UPET 0.3.1 was used to calculate transverse speed of sound and elastic constant C12 at the PET-OMat-S level for 14 crystals of space group P4/mmm, and the table reports the values obtained. The mean atomic mass follows from the chemical formula and is therefore not an output of the calculations.

```
crystal     transverse speed of sound (km/s)  C12 (GPa)  mean atomic mass (u)
CoNi2Pt3                                 2.4     106.19                 126.9
NiIr                                     2.8     176.39                 125.5
La2CdCu                                  1.7      36.82                 113.4
Sn4Te2SeS                                1.9      14.65                 105.1
PdIrSi2                                  1.1     164.25                  88.7
AlRu2Mo3                                 3.1      97.60                  86.2
Ti2CuW                                   2.2     142.44                  85.8
TiNbRu2                                  2.9     135.14                  85.7
ZrHfSiC                                  2.9     153.38                  77.5
Lu5Y2GaN8                                3.6      73.84                  77.2
Mn2Co5Pt                                 3.3      26.44                  75.0
TiAl4Ag2Mo                               2.4      56.56                  58.4
Al4CuRh                                  3.1      34.47                  45.7
TiAlCN                                   5.8     123.25                  25.2
```

Of all entries, NiIr has the highest elastic constant C12, 176.39 GPa, and Sn4Te2SeS the lowest, 14.65 GPa. Sorting the entries by elastic constant C12 does not produce any recognizable order in mean atomic mass.